# Work function and density of states near the Fermi level across a set of films that contain lanthanum

For this report, 11 films that contain lanthanum were studied. Their work function and density of states near the Fermi level, as calculated with LDA in Quantum ESPRESSO, are shown in the table. A separate method, PBEsol, was used to relax the crystal structures before these calculations were made.

| crystal | crystal structure | film | work function (eV) | DOS within 0.2 eV of the Fermi level (states/eV per atom) |
|---|---|---|---|---|
| LaMgPt2(111) | – | 9 Å, Pt at the surface | 4.261 | 0.7 |
| LaYS2(001) | – | 11 Å, La at the surface | 2.338 | 0.5 |
| LaTiSi2(110) | Pmn2_1 | 10.1 Å | 3.511 | 0.8 |
| LaMn2Ge2(101) | I4/mmm | 11.3 Å | 4.726 | 0.8 |
| La2MnGa6(111) | Fm-3m | 5.1 Å | 3.624 | 0.7 |
| LaYAu2(110) | – | 10 Å, Y at the surface | 3.527 | 0.8 |
| La3Mg(111) | – | 9 Å, La at the surface | 3.254 | 1.3 |
| LaAl2Ge2(11-20) | P-3m1 | 6.4 Å | 3.860 | 0.3 |
| LaH2(110) | fluorite | 7.9 Å | 2.130 | 0.3 |
| LaNiBN(001) | P4/nmm | 22.1 Å | 2.530 | 0.5 |
| LaAu(110) | – | 10 Å, La at the surface | 3.087 | 0.9 |

No clear tendency links the density of states near the Fermi level to the work function in these results.